Table of density of states near the Fermi level, Drude plasma energy and basal-plane product of resistivity and mean free path for crystals of two elements

Calculations with PBE in VASP 6.6.1 gave the density of states near the Fermi level, Drude plasma energy and basal-plane product of resistivity and mean free path of the 10 crystals of two elements listed here. The geometries used here came from an earlier relaxation with PBEsol.

```
crystal         DOS within 0.2 eV of the Fermi level (states/eV per atom)  Drude plasma energy (eV)  basal-plane product of resistivity and mean free path (×10⁻¹⁶ Ω m²)
MoSi2 (I4/mmm)                                                       0.09                      2.38                                                                 59.9
TiB2 (P6/mmm)                                                        0.13                      3.60                                                                 20.9
HfB2 (P6/mmm)                                                        0.10                      4.75                                                                 20.8
VSi2 (I4/mmm)                                                        0.40                      4.82                                                                 10.7
VB2 (P6/mmm)                                                         0.39                      6.10                                                                  7.6
NbB2 (P6/mmm)                                                        0.33                      8.49                                                                  6.2
TaB2 (P6/mmm)                                                        0.32                      9.23                                                                  5.8
IrRu (P-3m1)                                                         0.85                      8.00                                                                  4.9
RhRu (P-3m1)                                                         1.01                      7.56                                                                  4.4
PtRh (P-3m1)                                                         1.78                      7.07                                                                  4.3
```

The crystals with the higher density of states near the Fermi level generally had the smaller basal-plane product of resistivity and mean free path. Not every crystal followed this tendency. VSi2, with a density of states near the Fermi level of 0.40 states/eV per atom, had a higher density of states near the Fermi level than TaB2 (0.32 states/eV per atom), yet its basal-plane product of resistivity and mean free path of 10.7 ×10⁻¹⁶ Ω m² was larger than the 5.8 ×10⁻¹⁶ Ω m² of TaB2. In the series VB2 7.6 ×10⁻¹⁶ Ω m², NbB2 6.2 ×10⁻¹⁶ Ω m², TaB2 5.8 ×10⁻¹⁶ Ω m², each replacement by the next element down the same group lowered the basal-plane product of resistivity and mean free path. MoSi2 showed the largest basal-plane product of resistivity and mean free path in the table (59.9 ×10⁻¹⁶ Ω m²), while the smallest basal-plane product of resistivity and mean free path, 4.3 ×10⁻¹⁶ Ω m², was found for PtRh.